### Crystals that contain oxygen: band gap, effective electron mass and effective hole mass

We report calculated band gap, effective electron mass and effective hole mass for 17 crystals that contain oxygen. Calculations used LDA in CP2K. Crystal structures were relaxed beforehand with rev-vdW-DF2. Measured band gaps are usually larger than those obtained with LDA.

| crystal | structure | band gap (eV) | electron mass (mₑ) | hole mass (mₑ) |
|---|---|---|---|---|
| Tl4O3 | P2_1/m | 0.62 | 0.26 | 0.62 |
| MgGeO2 | C2/m | 2.12 | 0.51 | 0.68 |
| ZnGeO2 | C2/m | 0.77 | 0.21 | 0.82 |
| SnO | Cmce | 1.22 | 0.28 | 0.82 |
| Cr3AlCl4O4 | Amm2 | 0.63 | 1.41 | 0.87 |
| ZnGeSn2O4 | P4mm | 1.28 | 0.39 | 0.88 |
| ZnSn3O4 | P4mm | 1.16 | 0.54 | 0.91 |
| CdSn3O4 | P4mm | 0.49 | 0.94 | 0.91 |
| MgGeO2 | Cmc2_1 | 1.67 | 0.39 | 0.96 |
| GeSnO2 | Cm | 1.49 | 0.33 | 1.05 |
| CdSnO2 | Aem2 | 0.94 | 1.45 | 1.12 |
| GeO | Cmc2_1 | 1.71 | 0.37 | 1.14 |
| MgGeO2 | P4/nmm | 1.32 | 0.47 | 1.16 |
| NiH2O2 | P-3m1 | 0.86 | 1.48 | 1.29 |
| MgGeSn4O6 | P4mm | 0.71 | 0.36 | 1.66 |
| Pb3P2O8 | R-3m | 3.05 | 0.53 | 1.76 |
| PbO | Cmce | 1.51 | 0.26 | 2.08 |

No correlation between effective electron mass and effective hole mass can be identified from these values. The largest effective electron mass is found for NiH2O2, the smallest effective electron mass for ZnGeO2.